Results for crystals of space group Fm-3m that contain bromine: density of states near the Fermi level and lattice parameter a

The table below lists the density of states near the Fermi level and lattice parameter a of 12 crystals of space group Fm-3m that contain bromine, all calculated with r2SCAN in VASP 6.6.1.

\begin{tabular}{lrr}
\hline
crystal & DOS within 0.2 eV of the Fermi level (states/eV per atom) & a (Å) \\
\hline
Cs2SBrF6 & 0.414 & 9.5046 \\
Cs2SeBrF6 & 0.393 & 9.6369 \\
K2PbBrF6 & 0.879 & 9.6547 \\
K2TeBrF6 & 0.382 & 9.8106 \\
Rb2TeBrF6 & 0.388 & 9.8492 \\
Cs2TeBrF6 & 0.406 & 9.9565 \\
Na2TaBr6 & 0.889 & 10.3249 \\
K2TaBr6 & 0.965 & 10.4753 \\
HfTiBr6 & 0.649 & 10.4928 \\
Rb2TaBr6 & 1.041 & 10.6031 \\
Cs2MoBr6 & 0.712 & 10.8102 \\
Cs2TaBr6 & 1.167 & 10.8477 \\
\hline
\end{tabular}

At the upper end of the lattice parameter a range is Cs2TaBr6, with 10.8477 Å. At the lower end is Cs2SBrF6, with 9.5046 Å. On the whole, lattice parameter a and density of states near the Fermi level rise together here: a larger lattice parameter a usually comes with a higher density of states near the Fermi level. One exception is K2TeBrF6. Its lattice parameter a is larger than that of Cs2SBrF6 (9.8106 Å against 9.5046 Å), yet its density of states near the Fermi level is lower (0.382 states/eV per atom against 0.414 states/eV per atom). A further case is Cs2TeBrF6 compared with K2PbBrF6. Here Cs2TeBrF6 has the larger lattice parameter a, 9.9565 Å against 9.6547 Å, and still its density of states near the Fermi level (0.406 states/eV per atom) is lower than that of K2PbBrF6 (0.879 states/eV per atom). Grouping the rows helps here: the crystals that contain fluorine, 6 in all, have a mean lattice parameter a of 9.7354 Å, and the others have a mean of 10.5923 Å. In the series Cs2SBrF6 9.5046 Å, Cs2SeBrF6 9.6369 Å, Cs2TeBrF6 9.9565 Å, only one element changes, moving down its group, and the lattice parameter a rises at each step. Cs2MoBr6 and Cs2TaBr6 have nearly the same lattice parameter a (10.8102 Å and 10.8477 Å), but their densities of states near the Fermi level clearly differ: 0.712 states/eV per atom against 1.167 states/eV per atom.